**Point defects in crystals that contain oxygen, computed maximum shift of a host atom and outward shift of the neighbours**

Below are 7 point defects in crystals that contain oxygen. For each, maximum shift of a host atom and outward shift of the neighbours were calculated with rigid-ion Morse, using LAMMPS 22 Jul 2025.

\begin{tabular}{lrrrr}
\hline
crystal & crystal structure & defect & max. shift of a host atom (Å) & mean outward shift of neighbours (Å) \\
\hline
MgZnO2 & R-3m & Mg-on-Zn antisite, cell of 64 atoms & 0.015 & 0.015 \\
Mg5Zn3O8 & C2/m & Mg-on-Zn antisite (site 1 of 2), cell of 32 atoms & 0.015 & 0.015 \\
MgZn3O4 & R3m & Mg-on-Zn antisite (site 1 of 3), cell of 32 atoms & 0.025 & 0.019 \\
SiGe3O8 & P2/m & Si-on-Ge antisite (site 1 of 2), cell of 48 atoms & 0.046 & -0.041 \\
Mg2TiGeO6 & R3 & Ti-on-Ge antisite, cell of 40 atoms & 0.057 & 0.045 \\
TiSi3O8 & C2/m & Ti-on-Si antisite (site 2 of 2), cell of 36 atoms & 0.088 & 0.082 \\
SiGeSn2O8 & P2 & Sn-on-Ge antisite, cell of 48 atoms & 0.134 & 0.105 \\
\hline
\end{tabular}

Sorted by maximum shift of a host atom, the crystals show a mostly rising outward shift of the neighbours. A crystal with a larger maximum shift of a host atom usually has a larger outward shift of the neighbours. The Si-on-Ge antisite in SiGe3O8 and the Mg-on-Zn antisite in MgZnO2 break the trend. The maximum shift of a host atom is larger for the Si-on-Ge antisite in SiGe3O8 (0.046 Å) than for the Mg-on-Zn antisite in MgZnO2 (0.015 Å). The outward shift of the neighbours is smaller for the Si-on-Ge antisite in SiGe3O8 (-0.041 Å) than for the Mg-on-Zn antisite in MgZnO2 (0.015 Å).